We calculated the density and formation energy of 8 crystals of space group Pmmm. The method was PBEsol. The program was VASP 6.6.1. The results are collected in the table below. The average atomic mass is given for reference. It follows from the formula of each crystal.

\begin{tabular}{lrrr}
\hline
crystal & density (g/cm³) & mean atomic mass (u) & formation energy (eV/atom) \\
\hline
Tl2Pt10AsP & 18.10 & 176 & -0.2027 \\
WMo & 14.95 & 140 & -0.0088 \\
MnFe2Pd5Pt4 & 14.40 & 123 & -0.1755 \\
Hf7TaSi8 & 10.22 & 103 & -0.5046 \\
Zn4CoCu2Au & 10.40 & 81 & -0.0969 \\
HfWO4 & 9.99 & 71 & -2.6390 \\
TiCoCu2 & 8.15 & 58 & -0.0403 \\
LiYInP2 & 4.87 & 55 & -0.6865 \\
\hline
\end{tabular}

Now compare the density with the mean atomic mass. Crystals with a higher density mostly have a higher mean atomic mass as well. This is a tendency, not a strict rule. Be careful with this trend. For Zn4CoCu2Au, the density is 10.40 g/cm³ and the mean atomic mass is 81 u. For Hf7TaSi8, the density is 10.22 g/cm³ and the mean atomic mass is 103 u. Here the higher density comes with a mean atomic mass that is lower. Let us start with the density. Tl2Pt10AsP has the highest density in the table, at 18.10 g/cm³. LiYInP2 has the lowest, at 4.87 g/cm³.